Computed change in volume per atom and density of states near the Fermi level for point defects in crystals that contain hafnium

Each row of the table is one of 15 point defects in crystals that contain hafnium, and the columns give the change in volume per atom and density of states near the Fermi level. These values were obtained by calculation with PBEsol in GPAW.

```
crystal      crystal structure                                                              defect  change in volume (%)  DOS within 0.4 eV of the Fermi level (states/eV per atom)
HfGe2                     Cmcm                                                              25% Bi                  14.0                                                        0.5
HfTi2CN2                  Immm                     25% Bi, −0.8% biaxial strain in the (100) plane                   6.7                                                        0.3
Zr2HfCN2                  P3m1                                                               25% P                   3.5                                                        0.3
Hf3Ge2                  P4/mbm                                          Sn-doped, cell of 30 atoms                   1.4                                                        0.6
HfSi2                     Cmcm                                                            12.5% Ge                   1.1                                                        0.3
HfC                     I4/mmm  S-doped, +0.5% biaxial strain in the (001) plane, cell of 32 atoms                   1.0                                                        0.2
Hf6NiSb2                 P-62m                                                              25% Bi                   1.0                                                        0.6
HfRuP                    P-62m                                          As-doped, cell of 27 atoms                   0.8                                                        0.5
Zr3Hf3N4                    Cm                                                               25% O                   0.2                                                        0.5
HfTaSi                    Fmmm                                                              25% Nb                   0.2                                                        0.5
HfTiSiGe                    Pm                                                            12.5% As                   0.0                                                        0.4
Hf2Nb2Mo2C5                 Cm                                                               25% W                  -0.1                                                        0.3
Hf4Co7Ge6                Im-3m                                                            12.5% Ti                  -0.9                                                        0.5
HfAl3                   I4/mmm                                                              25% Ta                  -1.9                                                        0.3
HfB2                    P6/mmm                                           V-doped, cell of 24 atoms                  -2.3                                                        0.2
```

For change in volume per atom and density of states near the Fermi level, this table shows no clear relation.